Calculations with PBE in GPAW supply the band gaps of the 10 crystals that contain phosphorus shown below. Structural relaxation preceded these calculations and was carried out with PBEsol. The mean atomic mass given in the table is determined by the composition alone and does not derive from the calculations.

```json
[
  {"crystal": "Nb4P2O", "structure": "P-6m2", "band gap (eV)": 0.00, "mean atomic mass (u)": 64.22},
  {"crystal": "Ta2AsP", "structure": "P-6m2", "band gap (eV)": 0.00, "mean atomic mass (u)": 116.95},
  {"crystal": "Cd3BiP", "structure": "Cmme", "band gap (eV)": 0.00, "mean atomic mass (u)": 115.44},
  {"crystal": "NbVPC", "structure": "P-6m2", "band gap (eV)": 0.00, "mean atomic mass (u)": 46.71},
  {"crystal": "GaInAsP", "structure": "Pmn2_1", "band gap (eV)": 0.59, "mean atomic mass (u)": 72.61},
  {"crystal": "Al2In3SbP4", "structure": "Cm", "band gap (eV)": 0.84, "mean atomic mass (u)": 64.41},
  {"crystal": "AlB3P2N2", "structure": "P3m1", "band gap (eV)": 0.96, "mean atomic mass (u)": 18.67},
  {"crystal": "Al2GaAsP2", "structure": "Imm2", "band gap (eV)": 1.45, "mean atomic mass (u)": 43.43},
  {"crystal": "AlGa3P4", "structure": "Cm", "band gap (eV)": 1.54, "mean atomic mass (u)": 45.01},
  {"crystal": "AlPO4", "structure": "P3_221", "band gap (eV)": 5.80, "mean atomic mass (u)": 20.33}
]
```

A tendency is apparent: the mean atomic mass is mostly lower in those crystals where the band gap is larger. An exception is found in GaInAsP and NbVPC. The band gap of GaInAsP is larger (0.59 eV against 0.00 eV), but its mean atomic mass, at 72.61 u, is higher than that of NbVPC, at 46.71 u. Taking separately the 5 crystals that contain aluminium, one obtains a mean band gap of 2.12 eV. The remaining crystals give 0.12 eV.

It is common for PBE to give band gaps smaller than measured ones.